## Crystals that contain copper compared by volume per atom and density of states near the Fermi level

Calculations with PBEsol in the unnamed code gave the volume per atom and density of states near the Fermi level of the 7 crystals that contain copper in this table.

| crystal | structure | volume per atom (Å³) | DOS within 0.2 eV of the Fermi level (states/eV per atom) |
|---|---|---|---|
| ZnCuS2 | P-4m2 | 17.973 | 0.6 |
| ZrCu2 | Cmcm | 15.124 | 1.0 |
| MgNiCu | P3m1 | 13.020 | 0.6 |
| Sr2Cu3O5 | Cmmm | 12.940 | 0.3 |
| Ga2CoCu | Heusler | 12.187 | 0.5 |
| AlCu6Ge | Pmm2 | 12.082 | 0.3 |
| Al2Ni3Cu | P4/mmm | 11.389 | 0.5 |

Of these, ZnCuS2 has the largest volume per atom (17.973 Å³) and Al2Ni3Cu the smallest volume per atom (11.389 Å³). Where the density of states near the Fermi level is higher, the volume per atom tends to be larger as well. Al2Ni3Cu and Sr2Cu3O5 go against it. Although the density of states near the Fermi level of Al2Ni3Cu (0.5 states/eV per atom) is higher than that of Sr2Cu3O5 (0.3 states/eV per atom), its volume per atom (11.389 Å³) is smaller than the 12.940 Å³ of Sr2Cu3O5.